The values in the table are computed ones: the effective hole mass and band gap of 13 crystals that contain lanthanum, from r2SCAN runs in VASP. Calculations of this kind do not tell us whether all of these crystals can actually be made. Some of them exist only on paper.

```
crystal	structure	hole mass (mₑ)	band gap (eV)
LaY5Ta2O14	C2/m	2.0	4.04
La2ScAlSe6	P4/mmm	0.4	0.80
La2Sc8AlInN12	C2/m	0.5	0.99
La2MgTiO6	R-3	1.1	3.71
LaLuAl2O6	P2_1/c	1.5	3.85
La2Sc2Ga2InN7	Imm2	0.8	0.88
LaLuCu2Te2O2	P4mm	0.4	1.46
La2YSc3O9	P4/mmm	0.7	3.10
LiLaZrHfO6	I-4	1.2	4.31
LaYCu2Te2O2	P4mm	0.5	1.50
CaLaAlO4	I4mm	1.4	3.46
LaLuY2O6	Pm	1.2	4.42
LaY2TaO7	Cmcm	2.0	4.12
```

Sorted from the largest band gap to the smallest band gap, the list starts with LaLuY2O6 at 4.42 eV and ends with La2ScAlSe6 at 0.80 eV. A larger band gap is usually found in the crystals with a larger effective hole mass, although not in every case. The tendency does not hold for LaY5Ta2O14 and LaLuY2O6. The effective hole mass of LaY5Ta2O14 is larger, 2.0 mₑ compared with 1.2 mₑ, but its band gap, 4.04 eV, is smaller than that of LaLuY2O6, 4.42 eV. LaLuAl2O6 and LiLaZrHfO6 do not follow the tendency either. With 1.5 mₑ for LaLuAl2O6 and 1.2 mₑ for LiLaZrHfO6, the effective hole mass is larger for LaLuAl2O6, while the band gap is smaller for LaLuAl2O6, at 3.85 eV against 4.31 eV. For the 10 crystals that contain oxygen, the band gap averages 3.40 eV, compared with 0.89 eV for all the others.